### Calculated Young's modulus, elastic constant C11 and transverse speed of sound for crystals that contain aluminium

For 8 crystals that contain aluminium, the Young's modulus, elastic constant C11 and transverse speed of sound were computed at the PET-OMAD-S level with UPET. The values are given in the table.

<table>
<tr><th>crystal</th><th>Young's modulus (GPa)</th><th>C11 (GPa)</th><th>transverse speed of sound (km/s)</th></tr>
<tr><td>AlIn2Sb2P (I-4m2)</td><td>63.6</td><td>90</td><td>2.223</td></tr>
<tr><td>Al3Ga2BSb6 (P3m1)</td><td>73.4</td><td>91</td><td>2.419</td></tr>
<tr><td>Al5B2As7 (R3m)</td><td>105.3</td><td>131</td><td>3.221</td></tr>
<tr><td>Al2InSbN2 (I-4m2)</td><td>84.0</td><td>133</td><td>2.431</td></tr>
<tr><td>Al4P3N (P-43m)</td><td>133.2</td><td>149</td><td>4.506</td></tr>
<tr><td>Zr4AlIn (P-6m2)</td><td>119.4</td><td>167</td><td>2.611</td></tr>
<tr><td>NbAl2Ru (I-4m2)</td><td>148.5</td><td>234</td><td>2.827</td></tr>
<tr><td>TiNbAl2Ru4 (P4/mmm)</td><td>285.8</td><td>362</td><td>3.546</td></tr>
</table>

A higher elastic constant C11 was, as a rule, accompanied by a higher Young's modulus. The tendency did not hold for Al2InSbN2 compared with Al5B2As7: with a higher elastic constant C11 (133 GPa against 131 GPa), Al2InSbN2 had a lower Young's modulus, 84.0 GPa against 105.3 GPa. The highest elastic constant C11 in the table was found for TiNbAl2Ru4, at 362 GPa, and the lowest for AlIn2Sb2P, at 90 GPa.